# Computed values of volume per atom, c-axis lattice thermal conductivity at 300 K and elastic constant C44 for crystals that contain aluminium

For this report I calculated the volume per atom, c-axis lattice thermal conductivity at 300 K and elastic constant C44 of 10 crystals that contain aluminium with PET-MAD-S 1.6, using UPET 0.3.1, and the results are collected in the table.

```
crystal     structure  volume per atom (Å³)  c-axis lattice thermal conductivity at 300 K (W/(m K))  C44 (GPa)
Al2GaIn2P5        R3m                 22.49                                                      17      34.45
GaAlP2            R3m                 20.39                                                      43      42.41
Al2BSbP2         P3m1                 19.85                                                      37      43.63
Sc3AlN4          R-3m                 10.50                                                      19     157.65
Al3Ga3AsP5       P3m1                 20.81                                                      32      38.78
ScAlGaN3         P3m1                  9.63                                                       9     124.25
AlGa4As2P3        R3m                 21.30                                                      19      39.65
AlGaAg2O4       P-3m1                 11.50                                                      23      15.37
ScAlP2           P3m1                 23.39                                                       9       8.78
LiAlGeO4          I-4                 12.11                                                      17      57.30
```

There is a rough trend in the table. The crystals with a higher elastic constant C44 usually have a smaller volume per atom. For GaAlP2 and AlGaAg2O4, the relation is reversed. The elastic constant C44 of GaAlP2 is higher (42.41 GPa against 15.37 GPa), but its volume per atom is larger (20.39 Å³ against 11.50 Å³).

The 3 crystals that contain scandium have a mean elastic constant C44 of 96.89 GPa, while the others have a mean of 38.80 GPa. Of all the crystals in the table, Sc3AlN4 has the highest elastic constant C44 (157.65 GPa) and ScAlP2 the lowest (8.78 GPa). These results do not show that each crystal can be made. Some of them exist only on paper.